## Table of change in volume per atom, density of states near the Fermi level and distance to the site's neighbours, point defects in crystals that contain tellurium

This memo covers 10 point defects in crystals that contain tellurium. For each, change in volume per atom, density of states near the Fermi level and distance to the site's neighbours were calculated with PBE, using VASP.

| crystal | crystal structure | defect | change in volume (%) | DOS within 0.4 eV of the Fermi level (states/eV per atom) | mean distance to neighbours (Å) |
|---|---|---|---|---|---|
| Cd3Te2Se | C222 | Ga-doped, cell of 24 atoms | -0.3 | 0.116 | 2.82 |
| GaIn2Te3 | P-3m1 | 12.5% Sn | 0.7 | 0.452 | 3.14 |
| GaCuTe2 | R-3m | Co-doped, cell of 28 atoms | -0.1 | 0.521 | 2.62 |
| AgSbTe2 | R-3m | Pb-doped, cell of 28 atoms | 2.6 | 0.245 | 3.18 |
| CrFeTe2 | P3m1 | 11.1% In | 4.6 | 0.762 | 2.92 |
| NiPd5Te6 | P-3m1 | 16.7% Bi | 1.0 | 0.554 | 2.85 |
| ReMoTe2S2 | Imm2 | As-doped, cell of 24 atoms | -0.8 | 0.366 | 2.67 |
| Li2FeTe2 | P-4m2 | 25% W | 0.2 | 0.541 | 2.71 |
| CoNiTe2 | P-3m1 | 8.33% Sb | -0.4 | 0.778 | 2.64 |
| MnTe2 | Pa-3 | 6.25% Bi | 1.4 | 0.702 | 2.87 |

Crystals with a larger distance to the site's neighbours mostly have a larger change in volume per atom as well. GaIn2Te3 with 12.5% Sn and MnTe2 with 6.25% Bi go against this. GaIn2Te3 with 12.5% Sn has the larger distance to the site's neighbours (3.14 Å against 2.87 Å), yet its change in volume per atom is smaller: 0.7 % against 1.4 %.

The same kind of exception occurs for As-doped ReMoTe2S2 and Co-doped GaCuTe2. As-doped ReMoTe2S2 has the larger distance to the site's neighbours, 2.67 Å compared with 2.62 Å. Its change in volume per atom, however, is smaller, -0.8 % compared with -0.1 %. Pb-doped AgSbTe2 has the largest distance to the site's neighbours in the table, at 3.18 Å. Co-doped GaCuTe2 has the smallest, at 2.62 Å.